# Lattice parameter a and band gap on the k-point mesh across crystals of space group P-31c

We ran PBE+U in VASP on 14 crystals of space group P-31c. What came out is the lattice parameter a and band gap on the k-point mesh you see in the table. A gap below 0.1 eV counts as zero.

| crystal | a (Å) | gap on the k-point mesh (eV) |
|---|---|---|
| SrFeAgF6 | 5.81 | 2.2 |
| VCdAgF6 | 5.73 | 1.9 |
| CdCoAgF6 | 5.60 | 0.0 |
| AlTlNiF6 | 5.57 | 3.9 |
| NaSrNiF6 | 5.57 | 2.6 |
| SrVCuF6 | 5.54 | 0.1 |
| CdNiAgF6 | 5.53 | 0.0 |
| NaCaNiF6 | 5.47 | 2.4 |
| LiCrAgF6 | 5.46 | 0.0 |
| MgNiAgF6 | 5.32 | 0.0 |
| NaMgVF6 | 5.31 | 2.6 |
| NaMgNiF6 | 5.24 | 2.1 |
| SrLiNiF6 | 5.22 | 2.6 |
| LiCrCoF6 | 5.07 | 3.5 |

Here's a series where just one element moves down its group: NaMgNiF6 2.1 eV, NaCaNiF6 2.4 eV, NaSrNiF6 2.6 eV. Each step raises the band gap on the k-point mesh. In this set of crystals, the lattice parameter a and the band gap on the k-point mesh don't show a clear connection. Compare NaCaNiF6 and LiCrAgF6. The lattice parameter a is almost the same, 5.47 Å and 5.46 Å. The band gap on the k-point mesh isn't: 2.4 eV against 0.0 eV.